Crystals of two elements: longitudinal speed of sound and density of states near the Fermi level

The table below lists the longitudinal speed of sound and density of states near the Fermi level of 8 crystals of two elements, which we calculate with LDA in VASP.

```
crystal    structure  longitudinal speed of sound (km/s)  DOS within 0.2 eV of the Fermi level (states/eV per atom)
Be5Co          F-43m                               9.797                                                      0.437
VMn        CsCl type                               7.602                                                      0.361
VRu        CsCl type                               6.481                                                      1.503
VFe        CsCl type                               6.466                                                      1.519
SiSn       NiAs type                               4.330                                                      0.513
GaBi     zinc blende                               3.181                                                      0.101
YPb3      Cu3Au type                               2.716                                                      0.526
TlAg          P4/mmm                               2.466                                                      0.345
```

Across the table, longitudinal speed of sound and density of states near the Fermi level vary without a clear pattern between them.